# Computed transverse speed of sound and elastic constant C11 in crystals of space group I4_1md

The transverse speed of sound and elastic constant C11 shown below were computed for 6 crystals of space group I4_1md using PBE in the unnamed code. The mean atomic mass listed in the table follows from the formula alone and was not computed.

| crystal | mean atomic mass (u) | transverse speed of sound (km/s) | C11 (GPa) |
|---|---|---|---|
| HfVO4 | 49 | 3.7 | 407.5 |
| HfGeO4 | 53 | 3.6 | 373.8 |
| NbN | 53 | 5.3 | 686.3 |
| TaN | 97 | 4.1 | 731.1 |
| TaP | 106 | 3.4 | 369.6 |
| TaAs | 128 | 2.9 | 299.6 |

A higher transverse speed of sound generally goes along with a higher elastic constant C11 in this set. Among the departures from this tendency is NbN. Its transverse speed of sound of 5.3 km/s exceeds the 4.1 km/s of TaN, whereas its elastic constant C11 (686.3 GPa) is lower than the 731.1 GPa found for TaN. Of all entries, TaN shows the highest elastic constant C11 and TaAs the lowest. When one element is replaced by the next down its group of the periodic table, the elastic constant C11 falls at each step: TaN 731.1 GPa, TaP 369.6 GPa, TaAs 299.6 GPa.